**Calculated values of maximum gap near the Fermi level and maximum atomic spin moment for point defects in crystals that contain nitrogen**

For 8 point defects in crystals that contain nitrogen, the table gives the maximum gap near the Fermi level and maximum atomic spin moment as we calculate them with B3LYP, using VASP. Before these calculations, PBEsol relaxes all crystal structures.

```
crystal	crystal structure	defect	max. gap near the Fermi level (eV)	max. spin moment of an atom (μB)
AlIn5N6	P3m1	In vacancy (site 2 of 5), cell of 35 atoms	1.1	0.54
Y2Sc2AlN5	R3m	Y vacancy (site 2 of 2), cell of 29 atoms	1.1	0.20
Al2Ga2InN5	R3m	Ga vacancy (site 2 of 2), cell of 29 atoms	1.3	0.52
ScIn3N4	P3m1	C-doped, cell of 32 atoms	0.9	0.37
GaAlN2	Pmc2_1	Hg-doped, cell of 32 atoms	2.8	0.25
GaAl3N4	P3m1	C-doped, +3% biaxial strain in the (0001) plane, cell of 32 atoms	3.5	0.29
Ge3N4	I-43d	F interstitial, cell of 29 atoms	2.7	0.11
Si2GeN4	Pm	Ge vacancy (site 1 of 2), cell of 27 atoms	2.8	0.79
```

Sorting by maximum atomic spin moment leaves the maximum gap near the Fermi level without a clear pattern. The maximum gap near the Fermi level ranges from 0.9 eV for C-doped ScIn3N4 to 3.5 eV for C-doped GaAl3N4.